Calculations with SevenNet-0, run in SevenNet, supply the density and volume per atom of the 20 crystals that contain molybdenum in the table.

| crystal | structure | density (g/cm³) | volume per atom (Å³) |
|---|---|---|---|
| MoTeS | F-43m | 5.911 | 23.94 |
| TaNb3Mo2 | P-3m1 | 10.384 | 17.37 |
| Al12Mo | Im-3 | 3.198 | 16.77 |
| MoAs | NiAs type | 8.601 | 16.49 |
| W3Mo2 | I4/mmm | 15.293 | 16.14 |
| W2Mo | I4/mmm | 15.918 | 16.12 |
| TiMo7 | P4/mmm | 9.404 | 15.88 |
| GaMo3 | Pm-3n | 9.604 | 15.46 |
| Pd3Pt5Mo4 | C2 | 15.121 | 15.36 |
| RuMo | WC type | 10.960 | 14.93 |
| CoRu4Mo3 | C2 | 10.785 | 14.46 |
| CoMoSi | half-Heusler | 7.196 | 14.07 |
| MoSi2 | I4/mmm | 6.178 | 13.63 |
| TaCo2Mo | Pmmm | 12.107 | 13.54 |
| CoMo | Pmma | 9.960 | 12.91 |
| FeNi2MoP2 | Amm2 | 7.787 | 11.77 |
| Ta3Mo3N4 | P4mm | 12.517 | 11.76 |
| HfTi2MoO8 | Cmm2 | 5.937 | 11.61 |
| RuMoN2 | R-3m | 9.177 | 10.18 |
| MnMoB2 | I4_1md | 7.606 | 9.42 |

In this set, the density does not follow the volume per atom in any recognizable way. The mean atomic mass divided by the volume per atom gives the density. In practice, the mass enters in u and the volume in Å³, and a factor of 1.6605 converts to g/cm³.